Table of density and volume per atom for crystals with the fcc structure

VASP 6.6.1 was used with RPBE to calculate the density and volume per atom of the 14 crystals with the fcc structure tabulated below.

```
crystal  density (g/cm³)  volume per atom (Å³)
Be                  1.85                  8.10
Ni                  8.72                 11.18
Cr                  7.11                 12.14
V                   5.93                 14.26
Rh                 11.95                 14.30
Si                  3.19                 14.61
Tc                 10.98                 14.67
Pt                 20.44                 15.85
Mg                  1.70                 23.75
Zr                  6.36                 23.82
Te                  7.32                 28.96
Y                   4.35                 33.94
La                  5.88                 39.26
Ba                  3.24                 70.43
```

- Sorting by density does not bring the values of volume per atom into any recognisable order.
- Density equals the mean atomic mass divided by the volume per atom. With the mass in u and the volume in Å³, multiplying by 1.6605 gives g/cm³.
- Pt has the highest density of all entries, at 20.44 g/cm³. At the other end is Mg, with 1.70 g/cm³.